Listed here are 6 crystals that contain manganese with their maximum atomic spin moment and effective electron mass. The values come from calculations with PBEsol, run in GPAW. The mean atomic mass is not a calculated result. It follows from the chemical formula.

\begin{tabular}{lrrrr}
\hline
crystal & structure & max. spin moment of an atom (μB) & electron mass (mₑ) & mean atomic mass (u) \\
\hline
Rb2MnF4 & I4/mmm & 4.4 & 0.48 & 43 \\
Mn2BiSbSe4I2 & Cm & 4.2 & 0.91 & 101 \\
MnCuO2 & P-1 & 3.4 & 0.94 & 38 \\
MgMnTe2 & Cm & 4.0 & 1.21 & 84 \\
Mn2TeSe & Cm & 3.9 & 1.61 & 79 \\
MnNiO3 & R-3 & 2.4 & 2.92 & 32 \\
\hline
\end{tabular}

The maximum atomic spin moment ranges from 2.4 μB for MnNiO3 to 4.4 μB for Rb2MnF4. In most cases, a crystal whose maximum atomic spin moment is larger has a smaller effective electron mass. Against the trend, MgMnTe2 combines a larger maximum atomic spin moment than MnCuO2 (4.0 μB versus 3.4 μB) with a larger effective electron mass (1.21 mₑ versus 0.94 mₑ).